# Table of density, volume per atom and c-axis product of resistivity and mean free path for crystals of space group P4/mmm

Values of density, volume per atom and c-axis product of resistivity and mean free path for 9 crystals of space group P4/mmm are given below. They were computed with VASP 6.6.1 using PBE. The mean atomic mass is not a calculated result. It follows from the chemical formula.

```
crystal  mean atomic mass (u)  density (g/cm³)  volume per atom (Å³)  c-axis product of resistivity and mean free path (×10⁻¹⁶ Ω m²)
In3Au                   135.4             9.11                  24.7                                                            10.5
In3Ag                   113.1             7.74                  24.3                                                            12.1
In3Cu                   102.0             7.53                  22.5                                                            10.1
TiMo                     71.9             7.32                  16.3                                                             5.8
CoNiSn2                  88.8             9.21                  16.0                                                            10.3
LiAg                     57.4             5.96                  16.0                                                             9.9
ZnPt                    130.2            14.79                  14.6                                                             8.1
FeMo                     75.9             9.18                  13.7                                                             9.2
NiPt                    126.9            15.73                  13.4                                                             5.0
```

Crystals with a larger c-axis product of resistivity and mean free path tend to have a larger volume per atom. FeMo and TiMo do not follow this tendency. The c-axis product of resistivity and mean free path of FeMo is larger (9.2 ×10⁻¹⁶ Ω m² vs. 5.8 ×10⁻¹⁶ Ω m²), yet its volume per atom is smaller than that of TiMo (13.7 Å³ vs. 16.3 Å³). In3Au and CoNiSn2 have nearly the same c-axis product of resistivity and mean free path (10.5 ×10⁻¹⁶ Ω m² and 10.3 ×10⁻¹⁶ Ω m²) but clearly different volume per atom (24.7 Å³ and 16.0 Å³). For the 3 entries that contain indium, the mean c-axis product of resistivity and mean free path is 10.9 ×10⁻¹⁶ Ω m². It is 8.1 ×10⁻¹⁶ Ω m² for all other entries. For In3Cu 10.1 ×10⁻¹⁶ Ω m², In3Ag 12.1 ×10⁻¹⁶ Ω m², In3Au 10.5 ×10⁻¹⁶ Ω m², where only one element changes down its group, c-axis product of resistivity and mean free path does not move in one direction throughout.

Volumes from PBE tend to be slightly above measured values, so the densities are slightly low.